# Calculated values of maximum atomic spin moment and work function for films with (001) faces

Calculations with PBEsol in VASP 6.6.1 supply the maximum atomic spin moment and work function of 9 films with (001) faces, and the table collects the results.

| crystal | crystal structure | film | max. spin moment of an atom (μB) | work function (eV) |
|---|---|---|---|---|
| EuS(001) | – | 9 Å, Eu at the surface | 6.6 | 2.536 |
| GdP(001) | – | 8 Å, Gd at the surface | 6.8 | 3.858 |
| Fe(001) | bcc | 12.9 Å | 2.9 | 4.029 |
| Mn2Fe3(001) | C2/m | 13.3 Å | 3.4 | 4.079 |
| CrF2(001) | P2_1/c | 11.8 Å | 3.8 | 4.432 |
| Co2Si(001) | Pnma | 3.5 Å | 1.1 | 4.526 |
| Co(001) | fcc | 10.4 Å | 1.8 | 4.775 |
| CoRh(001) | C2/m | 3.9 Å | 1.9 | 4.948 |
| CoRh2Ru(001) | – | 8 Å, Ru at the surface | 1.3 | 5.213 |

As a tendency, the crystals whose maximum atomic spin moment is larger show a smaller work function, even if a few do not fit. A counterexample is provided by CrF2(001), whose maximum atomic spin moment of 3.8 μB is larger than the 2.9 μB of Fe(001), while its work function (4.432 eV) is nevertheless larger than the 4.029 eV of Fe(001).

The work function ranges from 2.536 eV for EuS(001) up to 5.213 eV for CoRh2Ru(001), so these two crystals mark the smallest and the largest work function in the table. Grouping the table in two, the 4 crystals that contain cobalt reach a mean work function of 4.865 eV, and the other crystals one of 3.787 eV.